Crystals that contain tin and their band gaps

The table lists the band gaps of 9 crystals that contain tin, calculated with HSE06 in the unnamed plane-wave code. All structures were first relaxed with r2SCAN, a method other than the one used here. The calculations do not provide the mean atomic mass. It is obtained from the formula of each crystal.

| crystal | structure | band gap (eV) | mean atomic mass (u) |
|---|---|---|---|
| TiSnO4 | I4_1md | 3.43 | 38.43 |
| Cu4AgSn | F-43m | 0.00 | 80.13 |
| SrMg2InSn | I4mm | 0.00 | 73.95 |
| Si7Sn | Amm2 | 0.71 | 39.41 |
| Si3SnO8 | Immm | 5.71 | 27.58 |
| Cu3Sn | Pmmn | 0.00 | 77.34 |
| GeSnTe2 | Cm | 0.68 | 111.63 |
| Cu2AuPdSn2 | P4/nmm | 0.00 | 111.32 |
| HfSn3O8 | C222 | 4.23 | 55.22 |

The 3 crystals that contain oxygen have a mean band gap of 4.46 eV, compared with 0.23 eV for the others. Crystals with a higher mean atomic mass tend to have a smaller band gap. A departure from this pattern appears for GeSnTe2 and SrMg2InSn. The mean atomic mass is higher for GeSnTe2 (111.63 u) than for SrMg2InSn (73.95 u), yet the band gap is larger for GeSnTe2 (0.68 eV) than for SrMg2InSn (0.00 eV).